## Maximum atomic spin moment and maximum gap near the Fermi level of point defects in crystals that contain oxygen

For each of 11 point defects in crystals that contain oxygen, the maximum atomic spin moment and maximum gap near the Fermi level were calculated with optB88-vdW, using SIESTA, and are entered in the table. Geometries: taken from a prior relaxation with PBE.

```json
[
  {"crystal": "CaMnO3", "crystal structure": "Pnma", "defect": "4.17% N", "max. spin moment of an atom (μB)": 2.69, "max. gap near the Fermi level (eV)": 0.3},
  {"crystal": "GeO2", "crystal structure": "P4_2/mnm", "defect": "N-doped, cell of 24 atoms", "max. spin moment of an atom (μB)": 0.73, "max. gap near the Fermi level (eV)": 0.7},
  {"crystal": "Li2MgMn3O8", "crystal structure": "R-3m", "defect": "Mg-on-Mn antisite, cell of 56 atoms", "max. spin moment of an atom (μB)": 2.73, "max. gap near the Fermi level (eV)": 0.8},
  {"crystal": "Sc2TaNbO8", "crystal structure": "P2", "defect": "Cu interstitial, cell of 25 atoms", "max. spin moment of an atom (μB)": 0.32, "max. gap near the Fermi level (eV)": 1.5},
  {"crystal": "LuYTa2O8", "crystal structure": "P2", "defect": "Lu interstitial, cell of 25 atoms", "max. spin moment of an atom (μB)": 0.31, "max. gap near the Fermi level (eV)": 2.0},
  {"crystal": "KIO4", "crystal structure": "I4_1/a", "defect": "S-doped, cell of 24 atoms", "max. spin moment of an atom (μB)": 0.24, "max. gap near the Fermi level (eV)": 2.4},
  {"crystal": "MgZnW2O8", "crystal structure": "P2", "defect": "V-doped, cell of 48 atoms", "max. spin moment of an atom (μB)": 0.18, "max. gap near the Fermi level (eV)": 2.7},
  {"crystal": "BaCuB2O5", "crystal structure": "C2", "defect": "O interstitial, cell of 28 atoms", "max. spin moment of an atom (μB)": 0.42, "max. gap near the Fermi level (eV)": 3.1},
  {"crystal": "LiTaO3", "crystal structure": "R3c", "defect": "Li vacancy, cell of 39 atoms", "max. spin moment of an atom (μB)": 0.12, "max. gap near the Fermi level (eV)": 3.4},
  {"crystal": "ScAlGa2O6", "crystal structure": "R3", "defect": "Mg-doped, cell of 40 atoms", "max. spin moment of an atom (μB)": 0.08, "max. gap near the Fermi level (eV)": 3.7},
  {"crystal": "ZrHfO4", "crystal structure": "P-4m2", "defect": "F-doped, cell of 24 atoms", "max. spin moment of an atom (μB)": 0.26, "max. gap near the Fermi level (eV)": 4.1}
]
```

The largest maximum atomic spin moment in the table is that of the Mg-on-Mn antisite in Li2MgMn3O8 (2.73 μB), the smallest that of Mg-doped ScAlGa2O6 (0.08 μB). On the whole, crystals with a larger maximum gap near the Fermi level have a smaller maximum atomic spin moment, though not without exception. The trend fails for the O interstitial in BaCuB2O5 and the Lu interstitial in LuYTa2O8. Although the maximum gap near the Fermi level of the O interstitial in BaCuB2O5 is larger (3.1 eV, against 2.0 eV), its maximum atomic spin moment is larger, at 0.42 μB against 0.31 μB.